Values of minimum direct gap and surface energy for a set of films that contain carbon

Here we have 15 films that contain carbon. For each one the table gives the minimum direct gap and surface energy. These are calculated values, from PBEsol runs in VASP.

```
crystal	crystal structure	film	minimum direct gap (eV)	surface energy (J/m²)
B2CS(11-20)	R3m	7.2 Å	0.861	1.321
BC2N(110)	P222_1	10.2 Å	0.279	3.406
CdSiTeC(11-20)	R3m	5.8 Å	0.724	0.548
TiSiC2(11-20)	R3m	7.9 Å	0.807	2.121
TaSiC2(10-10)	P6_3mc	5.5 Å	0.275	1.898
GeSnPbC(11-20)	R3m	4.1 Å	0.557	0.574
LiC(010)	Immm	7.2 Å	2.686	0.956
VInC2(11-20)	R3m	10.2 Å	0.488	1.647
ScNbC2(10-10)	R-3m	3.7 Å	0.174	2.898
SiPbC2(11-20)	R3m	10.2 Å	0.478	0.418
Si2GeC(100)	Pmn2_1	8.4 Å	0.713	1.207
HfC(110)	zinc blende	3.5 Å	0.717	2.101
Mg3NiC4(010)	Immm	4.3 Å	0.706	0.909
Si4Ge2SnC3(100)	I-4m2	3.5 Å	0.171	0.930
LaLuCO(11-20)	R3m	3.6 Å	0.396	1.120
```

In this table, knowing the surface energy of a crystal tells you little about its minimum direct gap. The two are not clearly linked.